The band gap, electronic permittivity and effective hole mass in this table rest on calculations with LDA in VASP 6.6.1 and cover 10 crystals of three elements. A separate method, PBEsol, supplies the relaxed crystal structures used here.

| crystal | structure | band gap (eV) | electronic relative permittivity | hole mass (mₑ) |
|---|---|---|---|---|
| Al5As4P | Imm2 | 1.310 | 9.4 | 0.251 |
| Al3As2P | P3m1 | 1.275 | 9.2 | 0.269 |
| Al2AsP | R3m | 1.258 | 8.9 | 0.274 |
| ScInN2 | P-4m2 | 1.275 | 6.8 | 1.108 |
| Li8Te3S | Pm-3m | 2.250 | 4.9 | 0.484 |
| TaSbO5 | Amm2 | 1.171 | 4.7 | 1.966 |
| Li8TeS3 | Pm-3m | 2.332 | 4.3 | 0.598 |
| Rb4Br3Cl | Im-3m | 3.979 | 3.0 | 1.028 |
| K4Br3Cl | Im-3m | 3.919 | 2.9 | 0.991 |
| Cs4ZnCl6 | Im-3m | 3.644 | 2.5 | 2.485 |

- The table shows a tendency for the electronic permittivity to be lower when the effective hole mass is larger.
- Compared with Li8TeS3, ScInN2 has a larger effective hole mass (1.108 mₑ against 0.598 mₑ) and still an electronic permittivity that is higher (6.8 against 4.3).
- Another exception appears with K4Br3Cl and TaSbO5. Although TaSbO5 has the larger effective hole mass, 1.966 mₑ compared with 0.991 mₑ for K4Br3Cl, its electronic permittivity of 4.7 is higher than that of K4Br3Cl, which is 2.9.
- The electronic permittivity ranges from 2.5 for Cs4ZnCl6 to 9.4 for Al5As4P.
- A mean electronic permittivity of 9.2 holds for the 3 crystals that contain phosphorus, against 4.2 for the rest.